### Shear modulus, density and bulk modulus calculated for crystals that contain oxygen

The table below lists the shear modulus, density and bulk modulus of 8 crystals that contain oxygen. All values were calculated with PET-OMat-S in UPET.

```
crystal     structure  shear modulus (GPa)  density (g/cm³)  bulk modulus (GPa)
Y2TiCuO6       P2_1/m                 65.9              5.5              151.13
CrCoO3            R32                117.8              5.6              202.24
SrCaCo2O4      P4/mmm                 53.9              4.9               99.67
SnSiO4           Cmmm                117.6              5.7              217.51
MnSnSbAsO8         Cm                 33.2              4.9               59.68
Ba2CaTeO6       Fm-3m                 62.8              5.8              103.79
YO          rock salt                 83.3              6.3              123.73
Ta2MnFeO8          Cm                 59.0              6.3              158.58
```

Of all crystals in the table, CrCoO3 has the highest shear modulus, 117.8 GPa, while MnSnSbAsO8 has the lowest shear modulus, 33.2 GPa. A higher bulk modulus mostly goes with a higher shear modulus in this table, but not in every case. Not all crystals follow the trend, as Ta2MnFeO8 and YO show. The bulk modulus is higher for Ta2MnFeO8 (158.58 GPa versus 123.73 GPa), but the shear modulus of Ta2MnFeO8, 59.0 GPa, is lower than that of YO, 83.3 GPa. These results do not indicate whether each crystal can be made. Some of the crystals have so far been described only on paper.